# Crystals of two elements and their density and volume per atom

Below, 13 crystals of two elements are listed together with their density and volume per atom. All values were computed in VASP with PBE.

| crystal | structure | density (g/cm³) | volume per atom (Å³) |
|---|---|---|---|
| GaN | I4/mmm | 7.2 | 9.72 |
| Be2F | P-42_1m | 1.8 | 11.54 |
| Si2B | Cmmm | 2.7 | 13.74 |
| RhIr2 | P-3m1 | 18.6 | 14.47 |
| Al2Cu | P2/m | 4.2 | 15.38 |
| Si8N | P4/mmm | 2.9 | 15.40 |
| ZrTa3 | I4/mmm | 13.5 | 19.49 |
| TiAl6 | P6/mmm | 2.4 | 20.95 |
| Na2P | I4/mmm | 2.0 | 21.51 |
| Cu3Sb2 | P6/mmm | 6.6 | 21.80 |
| B3As4 | P6/mmm | 3.2 | 24.29 |
| Sr2W | P6/mmm | 7.1 | 27.85 |
| NaAl | NiAs type | 1.4 | 29.53 |

With 29.53 Å³, NaAl has the largest volume per atom of all entries, whereas the volume per atom of GaN, 9.72 Å³, is the smallest. Neither a rising nor a falling trend of the volume per atom with the density can be identified in these data. The relation used here is that density is mean atomic mass divided by volume per atom. The factor 1.6605 converts from u/Å³ to g/cm³. GaN and Sr2W have nearly the same density (7.2 g/cm³ and 7.1 g/cm³) but clearly different volumes per atom (9.72 Å³ and 27.85 Å³).